For 8 films that contain silicon, the work function, density of states near the Fermi level and mean nearest-neighbour distance below were calculated with PBEsol in VASP.

| crystal | crystal structure | film | work function (eV) | DOS within 0.2 eV of the Fermi level (states/eV per atom) | mean nearest-neighbour distance (Å) |
|---|---|---|---|---|---|
| YbSi(001) | Cmcm | 7.7 Å | 3.6 | 0.5 | 2.7116 |
| Hf2Nb3W3Si6Ge4(100) | – | 12 Å, Hf at the surface | 3.3 | 0.6 | 2.6481 |
| ZrTiSi4(110) | C2/m | 3.5 Å | 3.2 | 0.9 | 2.4345 |
| PtSi(010) | Pnma | 7.2 Å | 4.9 | 0.4 | 2.3721 |
| NiPtSi2(110) | – | 9 Å, Ni at the surface | 4.9 | 0.2 | 2.3434 |
| NiPdSi2(100) | Pmn2_1 | 8.5 Å | 4.8 | 0.4 | 2.2947 |
| CoNi2Si3(010) | – | 10 Å, Co at the surface | 5.0 | 0.4 | 2.2930 |
| VSiC2(11-20) | R3m | 7.7 Å | 4.5 | 0.4 | 1.8536 |

CoNi2Si3(010) has the largest work function in the table, 5.0 eV. ZrTiSi4(110) has the smallest work function, 3.2 eV. As a tendency, the density of states near the Fermi level is lower where the work function is larger. CoNi2Si3(010) and NiPtSi2(110) go against it. Although the work function of CoNi2Si3(010) (5.0 eV) is larger than that of NiPtSi2(110) (4.9 eV), its density of states near the Fermi level (0.4 states/eV per atom) is higher than the 0.2 states/eV per atom of NiPtSi2(110). For the 3 crystals that contain nickel, the mean work function is 4.9 eV. For the rest it is 3.9 eV.